This table gives the band gaps of 6 crystals that contain zinc. The values come from PBE+D3(BJ) calculations run in ABINIT 10.8.3. These calculations start from structures relaxed with PBE. The mean atomic mass was taken from the formula, not from the calculations.

```
crystal   structure  band gap (eV)  mean atomic mass (u)
ZnS          P6_3mc          2.008                    49
Zn2SeS         P3m1          1.316                    60
MgZn2Te3       P3m1          1.219                    90
ZnTe         P6_3mc          1.094                    96
ZnO       rock salt          0.790                    41
Zn2TeS         P3m1          0.238                    73
```

The largest band gap in the table belongs to ZnS, at 2.008 eV. The smallest belongs to Zn2TeS, at 0.238 eV. Knowing the band gap of a crystal here gives no clear hint about its mean atomic mass.